The elastic constant C11 and Young's modulus given below for 6 crystals of two elements come from calculations with RPBE+D3 in VASP.

| crystal | C11 (GPa) | Young's modulus (GPa) |
|---|---|---|
| InSb (zinc blende) | 54.25 | 48 |
| InAs (zinc blende) | 68.26 | 60 |
| GaSb (zinc blende) | 74.76 | 73 |
| InP (zinc blende) | 83.98 | 77 |
| InN (zinc blende) | 146.67 | 123 |
| AlN (wurtzite) | 378.42 | 303 |

Without exception, the crystals stand in the same order whether they are ranked by Young's modulus or by elastic constant C11. Of all the crystals listed, AlN has the highest elastic constant C11 (378.42 GPa) and InSb the lowest (54.25 GPa). The elastic constant C11 drops steadily along InN 146.67 GPa, InP 83.98 GPa, InAs 68.26 GPa, InSb 54.25 GPa, as one element is replaced by the next heavier member of its group.